## Minimum direct gap, electron affinity and ionisation energy computed for films that contain oxygen

I calculated the minimum direct gap, electron affinity and ionisation energy of 9 films that contain oxygen with SCAN, using VASP 6.6.1, and the values are collected in the table below. The structures themselves come from an earlier relaxation with PBE.

| crystal | crystal structure | film | minimum direct gap (eV) | electron affinity (eV) | ionisation energy (eV) |
|---|---|---|---|---|---|
| GeO2(001) | P4_12_12 | 7.3 Å | 2.27 | 6.19 | 8.456 |
| SiGeO4(001) | P2_1/c | 7.1 Å | 3.57 | 4.03 | 7.594 |
| TiO2(001) | Pbcn | 4.9 Å | 2.87 | 4.50 | 7.370 |
| AlGa3O6(100) | – | 12 Å, Al at the surface | 2.89 | 4.21 | 7.099 |
| Ga3InO6(100) | – | 12 Å, In at the surface | 2.46 | 4.60 | 7.059 |
| MgAlGaO4(11-20) | R3m | 6.3 Å | 2.95 | 3.51 | 6.457 |
| LaLuO3(11-20) | P3m1 | 7.5 Å | 3.58 | 1.07 | 4.392 |
| LuGa3O6(0001) | – | 9 Å, Lu at the surface | 2.26 | 1.06 | 3.152 |
| Cs6IClO2(11-20) | P-6m2 | 8.1 Å | 1.77 | 0.71 | 2.485 |

As far as I can see, ionisation energy and electron affinity tend to rise together here. I'd point out SiGeO4(001) and Ga3InO6(100) as a counterexample. SiGeO4(001) has an ionisation energy of 7.594 eV and Ga3InO6(100) one of 7.059 eV, while their electron affinities are 4.03 eV and 4.60 eV, so the electron affinity of SiGeO4(001) is smaller.